### Formation energy and Fermi velocity for crystals that contain lutetium

The formation energy and Fermi velocity of 6 crystals that contain lutetium were calculated with r2SCAN in the unnamed plane-wave code and are listed below. Mean atomic mass: taken from the formula, not from the calculations.

```
crystal          formation energy (eV/atom)  mean Fermi velocity (×10⁵ m/s)  mean atomic mass (u)
LuS (rock salt)                      -2.103                            9.73                103.52
LuZrN2 (R-3m)                        -2.036                            8.36                 73.55
LuS (NiAs type)                      -2.006                            4.66                103.52
LuTe (WC type)                       -1.275                            3.85                151.28
LuB2 (P6/mmm)                        -0.778                            7.27                 65.53
LuVMo2 (P2/m)                         0.290                            3.82                104.45
```

Of all entries, LuS (rock salt) has the highest Fermi velocity and LuVMo2 the lowest: 9.73 ×10⁵ m/s and 3.82 ×10⁵ m/s. Crystals with a higher formation energy mostly have a lower Fermi velocity. This does not hold for LuB2 and LuS (NiAs type). The formation energy of LuB2, -0.778 eV/atom, exceeds the -2.006 eV/atom of LuS (NiAs type), but the Fermi velocity of LuB2 is higher: 7.27 ×10⁵ m/s against 4.66 ×10⁵ m/s. Though LuZrN2 and LuS (NiAs type) differ little in formation energy (-2.036 eV/atom against -2.006 eV/atom), their Fermi velocities differ clearly (8.36 ×10⁵ m/s against 4.66 ×10⁵ m/s).